## Table of density of states near the Fermi level and work function for sheets that contain tungsten

This update covers 12 sheets that contain tungsten, with the density of states near the Fermi level and work function of each calculated with PBE+D3(BJ) in the unnamed plane-wave code.

| crystal | form | DOS within 0.2 eV of the Fermi level (states/eV per atom) | work function (eV) |
|---|---|---|---|
| NbWSe4 | single layer | 0.59 | 5.3 |
| TaWSe4 | 2 layers | 0.55 | 5.3 |
| NbWTe4 | 2 layers | 0.54 | 4.9 |
| ReW2MoS8 | single layer | 0.53 | 4.0 |
| VWS4 | 4 layers | 0.49 | 5.9 |
| NbWS4 | 4 layers | 0.48 | 6.0 |
| NbW2Se2S4 | single layer | 0.41 | 5.6 |
| TaWS4 | 3 layers | 0.41 | 5.9 |
| ReWSe4 | 2 layers | 0.40 | 4.1 |
| NbWMo2S8 | 2 layers | 0.32 | 5.9 |
| WMoTe4 | single layer | 0.19 | 4.4 |
| WTe2 | 2 layers | 0.19 | 4.4 |

Knowing the density of states near the Fermi level of a crystal in this table tells us little about its work function. For the 3 crystals that contain tellurium, the density of states near the Fermi level comes to 0.31 states/eV per atom on average, against 0.46 states/eV per atom for the remaining ones.